### Effective hole mass and mean nearest-neighbour distance of crystals that contain cadmium

Calculations with PBE in CP2K give the effective hole mass and mean nearest-neighbour distance shown here. The set holds 19 crystals that contain cadmium.

```
crystal         structure  hole mass (mₑ)  mean nearest-neighbour distance (Å)
MgCdGe2O6              R3            2.32                                1.963
CdSn5O6                Cm            1.44                                2.244
Li2CdSiO4            C2/m            1.30                                1.918
MgCd2SnS4            Pmm2            0.91                                2.559
Mg2Zn3CdO6             Cm            0.64                                2.023
MgZn4CdO6              C2            0.42                                2.022
Zn3Cd2S5              R3m            0.40                                2.402
Sr2CdP2              Ibam            0.37                                2.853
BaCd2AsP             P4mm            0.34                                2.798
Zn3Cd2Se2S3           R3m            0.34                                2.439
CdS              wurtzite            0.33                                2.574
MgZnCd2TeS3            Pm            0.32                                2.483
CdZnS2              P-4m2            0.32                                2.428
CdS           zinc blende            0.28                                2.573
Zn4CdTe2Se2S           Cm            0.19                                2.502
ZnCdTe2               R3m            0.15                                2.732
Cd6Te4SeS              P3            0.14                                2.725
CdSe          zinc blende            0.14                                2.691
CdSnPb4Te6          P-3m1            0.13                                3.218
```

In most cases, the mean nearest-neighbour distance is smaller when the effective hole mass is larger. This is a tendency, not a law. Not every crystal fits. Sr2CdP2 has a larger effective hole mass than Zn4CdTe2Se2S (0.37 mₑ against 0.19 mₑ), but a larger mean nearest-neighbour distance (2.853 Å against 2.502 Å). Look also at BaCd2AsP and CdS (zinc blende). With 0.34 mₑ, BaCd2AsP has the larger effective hole mass of the two, while CdS (zinc blende) has 0.28 mₑ. In mean nearest-neighbour distance, though, BaCd2AsP comes out larger, with 2.798 Å against 2.573 Å for CdS (zinc blende). Group the crystals by whether they contain oxygen. There are 5 that do, with a mean effective hole mass of 1.22 mₑ. The others have a mean of 0.31 mₑ. At the top of the range is MgCdGe2O6, with the largest effective hole mass: 2.32 mₑ. At the bottom is CdSnPb4Te6, with 0.13 mₑ.